# Calculated density, volume per atom and electronic permittivity for crystals of three elements

VASP calculations at the PBE level provide the density, volume per atom and electronic permittivity listed here for 7 crystals of three elements.

```json
[
  {"crystal": "Al5BN6", "structure": "R32", "density (g/cm³)": 3.2, "volume per atom (Å³)": 9.8, "electronic relative permittivity": 4.90},
  {"crystal": "Mg3BeO4", "structure": "Cm", "density (g/cm³)": 2.8, "volume per atom (Å³)": 10.8, "electronic relative permittivity": 3.05},
  {"crystal": "RbZnF3", "structure": "cubic perovskite", "density (g/cm³)": 4.7, "volume per atom (Å³)": 14.7, "electronic relative permittivity": 2.48},
  {"crystal": "SrBrF", "structure": "P4/nmm", "density (g/cm³)": 4.5, "volume per atom (Å³)": 22.7, "electronic relative permittivity": 3.17},
  {"crystal": "AlInP2", "structure": "P3m1", "density (g/cm³)": 3.6, "volume per atom (Å³)": 23.5, "electronic relative permittivity": 9.24},
  {"crystal": "GeSnSe4", "structure": "I-4", "density (g/cm³)": 4.4, "volume per atom (Å³)": 32.0, "electronic relative permittivity": 6.99},
  {"crystal": "Rb3BrCl2", "structure": "P-6m2", "density (g/cm³)": 2.9, "volume per atom (Å³)": 39.4, "electronic relative permittivity": 2.35}
]
```

Across the table, knowing the electronic permittivity of a crystal says little about its density. Density ranges from 2.8 g/cm³ for Mg3BeO4 to 4.7 g/cm³ for RbZnF3.